Point defects in crystals that contain niobium: calculated density of states near the Fermi level, distance to the site's neighbours and change in volume per atom

Using the unnamed code with HSE06, we obtained the density of states near the Fermi level, distance to the site's neighbours and change in volume per atom of 8 point defects in crystals that contain niobium, listed below.

```
crystal,crystal structure,defect,DOS within 0.4 eV of the Fermi level (states/eV per atom),mean distance to neighbours (Å),change in volume (%)
Nb4Al3,P6/mmm,"Cr-doped, cell of 28 atoms",0.531,3.0484,-0.260
Nb3Ir,Pm-3n,25% Pt,0.589,2.8883,0.364
Nb3In,Pm-3n,"Ga-doped, cell of 32 atoms",1.023,2.8715,-0.904
Nb3Sn,Pm-3n,"Ge-doped, cell of 32 atoms",0.894,2.8546,-1.079
Nb3Se4,P6_3/m,"P-doped, cell of 42 atoms",0.307,2.6061,-1.111
NbN,WC type,25% Zn,0.321,2.2458,-0.821
NbWSi2C4,P3m1,"B-doped, cell of 32 atoms",0.243,2.0934,0.884
Ba2Nb5O9,P4/mmm,"Ta-doped, cell of 32 atoms",0.118,2.0844,-0.055
```

Ga-doped Nb3In shows the highest density of states near the Fermi level in the table, at 1.023 states/eV per atom, while Ta-doped Ba2Nb5O9 shows the lowest, at 0.118 states/eV per atom. Crystals with a larger distance to the site's neighbours tend to have a higher density of states near the Fermi level as well. The trend does not hold for Cr-doped Nb4Al3 and Ga-doped Nb3In. Although Cr-doped Nb4Al3 has the larger distance to the site's neighbours (3.0484 Å versus 2.8715 Å), its density of states near the Fermi level of 0.531 states/eV per atom is lower than the 1.023 states/eV per atom of Ga-doped Nb3In. With almost equal distances to the site's neighbours of 2.8883 Å and 2.8715 Å, Nb3Ir with 25% Pt and Ga-doped Nb3In still differ clearly in density of states near the Fermi level: 0.589 states/eV per atom against 1.023 states/eV per atom.